**Calculated surface energy and mean nearest-neighbour distance of films that contain carbon**

Here the calculated surface energy and mean nearest-neighbour distance are shown for 6 films that contain carbon. The values come from PET-OMAD-S calculations carried out in UPET 0.3.1.

\begin{tabular}{lrrrr}
\hline
crystal & crystal structure & film & surface energy (J/m²) & mean nearest-neighbour distance (Å) \\
\hline
MoSi3C4(11-20) & P3m1 & 6.2 Å & 2.4 & 1.833 \\
TaCrC2(11-20) & P-6m2 & 3.6 Å & 2.2 & 1.960 \\
Nb2C(100) & Pnma & 5.4 Å & 3.0 & 2.111 \\
CaMgC4(010) & Cm & 7.4 Å & 0.5 & 1.604 \\
Si2GeSnC2(100) & I-4m2 & 7.0 Å & 1.4 & 2.003 \\
LaC2(001) & I4/mmm & 13.1 Å & 0.7 & 1.723 \\
\hline
\end{tabular}

At 3.0 J/m², the surface energy of Nb2C(100) is the highest in this set, while CaMgC4(010) has the lowest surface energy, 0.5 J/m². Across most of the table, the crystals with a higher surface energy are also the ones with a larger mean nearest-neighbour distance. One exception is MoSi3C4(11-20) compared with Si2GeSnC2(100): its surface energy is higher, 2.4 J/m² against 1.4 J/m², but its mean nearest-neighbour distance of 1.833 Å is smaller than the 2.003 Å of Si2GeSnC2(100).